Data set: crystals with the cubic perovskite structure and their elastic constant C12, transverse speed of sound, shear modulus and formation energy

This exercise uses calculated data for 10 crystals with the cubic perovskite structure. The table gives elastic constant C12, transverse speed of sound, shear modulus and formation energy, obtained with PBE in GPAW 26.7.0.

```
crystal  C12 (GPa)  transverse speed of sound (km/s)  shear modulus (GPa)  formation energy (eV/atom)
SrHfO3       72.16                             3.680                   98                       -3.29
SrZrO3       73.56                             4.179                   91                       -3.26
SrTiO3       98.44                             4.677                  109                       -3.12
BaTiO3      103.13                             4.250                  107                       -3.06
CaSiO3      150.11                             6.054                  149                       -2.73
CsPbF3       18.95                             1.671                   16                       -2.50
CsPbCl3       8.33                             1.548                    9                       -1.57
BaIrO3      132.93                             2.534                   60                       -1.46
SnPbO3       90.50                             3.021                   81                       -1.33
CsPbI3        4.72                             1.206                    7                       -1.14
```

A tendency appears when we sort by the formation energy. As the formation energy becomes higher, the shear modulus mostly becomes lower. CaSiO3 and SrHfO3 run against this tendency. Although CaSiO3 has the higher formation energy (-2.73 eV/atom, compared with -3.29 eV/atom for SrHfO3), its shear modulus of 149 GPa is higher than the 98 GPa of SrHfO3. Look at SrTiO3 -3.12 eV/atom, SrZrO3 -3.26 eV/atom, SrHfO3 -3.29 eV/atom. The crystals differ only in one element, which descends its group. The formation energy decreases throughout.